We calculated the volume per atom and density of states near the Fermi level of 11 crystals that contain carbon with r2SCAN, using VASP, and collect the values below.

```
crystal,structure,volume per atom (Å³),DOS within 0.2 eV of the Fermi level (states/eV per atom)
ZrSi3Ge2C2,Amm2,16.5,0.2
HfSi3Ge2C2,Cmm2,16.0,0.2
Ti4AlAsC2,P-6m2,13.6,0.5
HfWC2,P4/mmm,11.2,0.3
ZrHfTa2NbC5,Imm2,11.7,0.3
WMo3C4,Pmm2,10.4,0.2
TaNbSiC,Pmm2,14.6,0.5
Hf2Ti3C2N3,R3m,10.7,0.3
Zr2NbSiC4,P3m1,14.3,0.4
Ta2CN,C2/m,11.0,0.3
TaNb2CN2,Imm2,11.0,0.3
```

We find no clear link between the volume per atom and the density of states near the Fermi level for this set of crystals. No crystal in the table exceeds the volume per atom of ZrSi3Ge2C2, and none falls below that of WMo3C4.